# Computed Young's modulus, Poisson's ratio, mean nearest-neighbour distance and elastic constant C44 of crystals of space group P4/mmm

Below are the Young's modulus, Poisson's ratio, mean nearest-neighbour distance and elastic constant C44 of 8 crystals of space group P4/mmm. All values were calculated at the PET-OMat-S level with UPET 0.3.1.

| crystal | Young's modulus (GPa) | Poisson's ratio | mean nearest-neighbour distance (Å) | C44 (GPa) |
|---|---|---|---|---|
| Al3NiAg2 | 70 | 0.39 | 2.67 | 20.91 |
| Ga2Co | 137 | 0.30 | 2.51 | 48.93 |
| FeNiSi4 | 117 | 0.36 | 2.32 | 54.30 |
| Mn2Cr2C | 313 | 0.22 | 2.03 | 99.02 |
| Re5Mo3 | 258 | 0.36 | 2.70 | 112.04 |
| FeCo2Ni | 214 | 0.29 | 2.49 | 132.33 |
| Al5Fe3 | 254 | 0.22 | 2.46 | 136.49 |
| PdRu | 295 | 0.28 | 2.71 | 156.24 |

There is a general tendency for the Young's modulus to be lower in crystals whose Poisson's ratio is higher, with some departures. An exception is Re5Mo3: its Poisson's ratio (0.36) is higher than that of FeCo2Ni (0.29), yet its Young's modulus (258 GPa) is higher than that of FeCo2Ni (214 GPa). For the 3 crystals that contain nickel, the Young's modulus averages 134 GPa. The remaining crystals average 251 GPa. Al3NiAg2 shows the lowest Young's modulus (70 GPa), and Mn2Cr2C the highest (313 GPa).